# Comparing band gap, Poisson's ratio and effective hole mass across crystals of space group I-4m2 that contain oxygen

The table below lists the band gap, Poisson's ratio and effective hole mass of 10 crystals of space group I-4m2 that contain oxygen, and every value in it was calculated with PBEsol in Quantum ESPRESSO.

\begin{tabular}{lrrr}
\hline
crystal & band gap (eV) & Poisson's ratio & hole mass (mₑ) \\
\hline
MgZn2O3 & 1.405 & 0.364 & 0.686 \\
NbGaO4 & 1.842 & 0.378 & 1.234 \\
TiSi2SnO8 & 2.844 & 0.309 & 1.962 \\
Ti2SiGeO8 & 2.772 & 0.326 & 2.005 \\
ZrSi2SnO8 & 2.811 & 0.302 & 2.300 \\
ZrHfSi2O8 & 4.776 & 0.298 & 2.340 \\
YScP2O8 & 4.359 & 0.299 & 2.671 \\
SiGeSn2O8 & 1.655 & 0.321 & 2.756 \\
Y2AsPO8 & 4.186 & 0.318 & 3.494 \\
ZrGeO4 & 3.078 & 0.362 & 5.263 \\
\hline
\end{tabular}

The Poisson's ratio and the band gap generally move in opposite directions here: where the Poisson's ratio is higher, the band gap is usually smaller. We should not expect the rule to hold for every pair. For Y2AsPO8 and ZrSi2SnO8, the Poisson's ratio values are 0.318 and 0.302, so Y2AsPO8 has the higher one, but the band gap values are 4.186 eV and 2.811 eV, and the band gap of Y2AsPO8 is larger. The tendency also fails for ZrGeO4 compared with SiGeSn2O8. Here ZrGeO4 is the crystal with the higher Poisson's ratio (0.362 versus 0.321), and still its band gap is larger, since it comes to 3.078 eV, whereas SiGeSn2O8 has 1.655 eV. A similar Poisson's ratio does not guarantee a similar band gap, as ZrSi2SnO8 and YScP2O8 show. With 0.302 and 0.299, their Poisson's ratio hardly differs, but the band gap is 2.811 eV and 4.359 eV respectively. It is worth remembering that such calculations say nothing about whether each of these crystals can be produced, and a few of them exist only on paper.